Here I collect 7 aluminium vacancies and give their outward shift of the neighbours and maximum shift of a host atom, each calculated with EAM using LAMMPS.

```
crystal  crystal structure                                                 defect  mean outward shift of neighbours (Å)  max. shift of a host atom (Å)
AlCo             CsCl type                           Al vacancy, cell of 31 atoms                                   0.0                          0.038
TiAl3                 Cmmm  Al vacancy (next to 10 Al and 2 Ti), cell of 35 atoms                                   0.0                          0.040
AlCu3               P4/mmm                           Al vacancy, cell of 31 atoms                                   0.0                          0.052
AlNi             CsCl type                           Al vacancy, cell of 31 atoms                                  −0.1                          0.060
Al3Ag                 Cmmm  Al vacancy (next to 2 Ag and 10 Al), cell of 31 atoms                                  −0.1                          0.077
Al2Cu         antifluorite                           Al vacancy, cell of 23 atoms                                  −0.1                          0.129
Al5Ni                 Cmmm             Al vacancy (site 1 of 3), cell of 35 atoms                                  −0.1                          0.181
```

Of all the crystals here, the Al vacancy in Al5Ni has the largest maximum shift of a host atom (0.181 Å), while the Al vacancy in AlCo has the smallest (0.038 Å). As a tendency, the maximum shift of a host atom falls as the outward shift of the neighbours rises in this table.